LDA calculations in GPAW 26.7.0 supplied the densities of states near the Fermi level of the 9 crystals that contain silicon in the following table. Geometries were taken from a prior relaxation with PBE. The column of mean atomic mass derives from the formula alone, not from the calculations.

| crystal | DOS within 0.2 eV of the Fermi level (states/eV per atom) | mean atomic mass (u) |
|---|---|---|
| Pt2SiGe (P2_1) | 0.231 | 122.7 |
| HfTiSi2 (P2_1/m) | 0.287 | 70.6 |
| HfVSi4 (Amm2) | 0.617 | 57.0 |
| CoNiPtSi6 (I4mm) | 0.182 | 53.5 |
| Si3Sn (Pmma) | 0.157 | 50.7 |
| CoNiRuSi6 (I4mm) | 0.376 | 43.0 |
| CrSi (P2_13) | 1.094 | 40.0 |
| TiNbVSi6 (P2) | 0.306 | 40.0 |
| Si7Ge (R3) | 0.107 | 33.7 |

Whether the mean atomic mass is high or low tells little about the density of states near the Fermi level of these crystals. The highest density of states near the Fermi level belongs to CrSi (1.094 states/eV per atom) and the lowest to Si7Ge (0.107 states/eV per atom).